**Table of surface energy and minimum direct gap for films with (100) faces**

For 7 films with (100) faces, the table gives the surface energy and minimum direct gap. The values come from calculations with PBE, carried out in VASP 6.6.1.

```
crystal,crystal structure,film,surface energy (J/m²),minimum direct gap (eV)
CuAgAs2S2(100),Pmn2_1,3.9 Å,0.25,0.36
In3Sb2P(100),I-4m2,9.1 Å,0.37,0.47
Al2GaSb2As(100),Imm2,8.6 Å,0.52,1.10
Ga2In3As2P3(100),Imm2,8.3 Å,0.52,1.04
In3AsP2(100),I-4m2,6.4 Å,0.57,1.00
MgNb2O6(100),P-42_1m,9.5 Å,0.76,3.11
Al3As2P(100),I-4m2,10.0 Å,0.77,1.16
```

Of all crystals in the table, Al3As2P(100) has the highest surface energy, at 0.77 J/m². The lowest surface energy belongs to CuAgAs2S2(100), at 0.25 J/m². The minimum direct gap and the surface energy mostly rise together in this table. Al2GaSb2As(100) and In3AsP2(100) form an exception. The minimum direct gap of Al2GaSb2As(100) (1.10 eV) is larger than that of In3AsP2(100) (1.00 eV). Even so, the surface energy of Al2GaSb2As(100) (0.52 J/m²) is lower than that of In3AsP2(100) (0.57 J/m²).